# Computed elastic constant C11, longitudinal speed of sound and bulk modulus of crystals that contain copper

The following table covers 14 crystals that contain copper and gives their elastic constant C11, longitudinal speed of sound and bulk modulus as calculated with PBE in VASP. Unlike the other columns, the mean atomic mass follows from the formula rather than from the calculations.

| crystal | C11 (GPa) | mean atomic mass (u) | longitudinal speed of sound (km/s) | bulk modulus (GPa) |
|---|---|---|---|---|
| V6NiCu (Pm-3) | 354.86 | 53.49 | 6.675 | 189.0 |
| Cu3Pt (Cu3Au type) | 210.25 | 96.43 | 4.438 | 168.7 |
| Ta2Cu (P4/mmm) | 231.60 | 141.82 | 4.174 | 162.6 |
| CoCu (P4/nmm) | 271.50 | 61.24 | 5.352 | 161.8 |
| CuAu (P4/mmm) | 190.86 | 130.26 | 3.616 | 140.9 |
| Cu3Au (Cu3Au type) | 176.15 | 96.90 | 4.123 | 140.3 |
| FeCu3 (Cu3Au type) | 156.63 | 61.62 | 4.543 | 138.5 |
| TiAlCu2 (P4/mmm) | 194.40 | 50.49 | 5.651 | 124.7 |
| Sc2InCuO4 (P-6m2) | 205.84 | 41.53 | 6.243 | 123.6 |
| ZrCu2Hg (Heusler) | 156.53 | 104.73 | 4.209 | 122.7 |
| CeCuSnH (P-3m1) | 154.75 | 80.85 | 4.293 | 76.2 |
| ScCuTe2 (P3m1) | 90.92 | 90.93 | 3.871 | 54.9 |
| CuBr (wurtzite) | 58.15 | 71.72 | 3.389 | 42.6 |
| CsCuCl3 (cubic perovskite) | 52.86 | 60.56 | 3.837 | 35.9 |

V6NiCu has the highest elastic constant C11 in the table, at 354.86 GPa, and CsCuCl3 the lowest, at 52.86 GPa. A higher elastic constant C11 usually goes with a higher bulk modulus in this set. Compare Sc2InCuO4 and Cu3Au. The elastic constant C11 of Sc2InCuO4 is higher, 205.84 GPa against 176.15 GPa, yet its bulk modulus of 123.6 GPa is lower than the 140.3 GPa of Cu3Au. The tendency also fails for CoCu relative to Cu3Pt. The elastic constant C11 of CoCu is higher, at 271.50 GPa against 210.25 GPa, but its bulk modulus is lower, at 161.8 GPa against 168.7 GPa. Similar elastic constants C11, 156.63 GPa for FeCu3 and 154.75 GPa for CeCuSnH, go with distinct bulk moduli, 138.5 GPa and 76.2 GPa.